For 12 crystals of space group P4/mmm, the density and volume per atom were calculated with PET-OMat-S in UPET 0.3.1. The results are listed in the table below. The mean atomic mass is obtained from the formula alone and is not an outcome of the calculations.

| crystal | mean atomic mass (u) | density (g/cm³) | volume per atom (Å³) |
|---|---|---|---|
| NaEuZn2 | 76 | 5.0 | 25.37 |
| LiLaGa6 | 71 | 5.9 | 19.73 |
| NaInO | 51 | 4.9 | 17.39 |
| RbFeF4 | 36 | 3.5 | 17.02 |
| AgIr | 150 | 15.5 | 16.06 |
| Al4NiCuW2 | 75 | 8.7 | 14.26 |
| La2YAlO6 | 49 | 6.0 | 13.62 |
| MnMo | 75 | 9.4 | 13.35 |
| LaYSc2O6 | 41 | 5.2 | 13.26 |
| Ca2TiNbO6 | 32 | 4.2 | 12.59 |
| KLaRu2O6 | 48 | 6.4 | 12.43 |
| AlFeBi2O6 | 60 | 8.9 | 11.10 |

The density is highest for AgIr (15.5 g/cm³) and lowest for RbFeF4 (3.5 g/cm³). With some exceptions, the crystals with higher mean atomic masses are also those with higher densities. Compare NaEuZn2 (mean atomic mass 76 u, density 5.0 g/cm³) with KLaRu2O6 (mean atomic mass 48 u, density 6.4 g/cm³). The mean atomic mass is higher for NaEuZn2, but the density is lower, contrary to the tendency. The atoms of NaEuZn2 are heavier, yet NaEuZn2 is less dense than KLaRu2O6. The reason is the volume per atom: 25.37 Å³ for NaEuZn2 against 12.43 Å³ for KLaRu2O6. Density is mean atomic mass divided by volume per atom, so the extra volume more than offsets the extra mass.